The table lists 6 crystals of four elements. For each, it gives the minimum direct gap and effective hole mass. The values were calculated with mBJ in VASP. The crystal structures had been relaxed with PBE before these calculations.

```
crystal,structure,minimum direct gap (eV),hole mass (mₑ)
ZrHfSi2O8,I-4m2,5.91,2.9
LuAl2BiO6,R3,4.04,1.7
Zn2SiGeN4,Pc,3.50,0.9
SiGe2SnO8,Pmmm,3.06,1.8
CsGaTeSe,Fmmm,2.56,0.7
AlGa4InN6,P3m1,1.95,0.8
```

A larger minimum direct gap generally went with a larger effective hole mass. This was a tendency, not a strict rule. LuAl2BiO6 went against this. Its minimum direct gap was larger than that of SiGe2SnO8 (4.04 eV against 3.06 eV). Yet its effective hole mass was smaller: 1.7 mₑ against 1.8 mₑ. The 3 crystals that contain oxygen had a mean minimum direct gap of 4.34 eV. The others averaged 2.67 eV.